### Crystals of space group P4/nmm that contain lead: calculated formation energy and volume per atom

Using VASP 6.6.1 with PBE, I calculated the formation energy and volume per atom of 9 crystals of space group P4/nmm that contain lead, as listed below. The mean atomic mass did not need a calculation and simply followed from the chemical formula.

```
crystal     mean atomic mass (u)  formation energy (eV/atom)  volume per atom (Å³)
SrTiSnPbO6                  55.7                       −2.24                  13.2
LiPbOF                      62.3                       −1.68                  13.4
CuPbOF                      76.4                       −1.03                  14.8
AgPbOF                      87.5                       −0.96                  16.0
PbIBr                      138.0                       −0.82                  38.1
PrNi2Pb2                   134.5                       −0.21                  21.8
Dy2CoPb4                   173.2                        0.04                  27.3
NdCo2Pb2                   135.3                        0.05                  21.5
LiBe2GePb                   61.0                        0.20                  17.0
```

The formation energy ranged from −2.24 eV/atom for SrTiSnPbO6 up to 0.20 eV/atom for LiBe2GePb. There was a general tendency for a larger volume per atom to go with a higher formation energy.

PbIBr and LiBe2GePb did not fit this. The volume per atom of PbIBr was larger (38.1 Å³ against 17.0 Å³), but its formation energy was lower, −0.82 eV/atom against 0.20 eV/atom. For the 4 crystals that contain oxygen, the formation energy averaged −1.48 eV/atom, compared with −0.15 eV/atom for the remaining ones.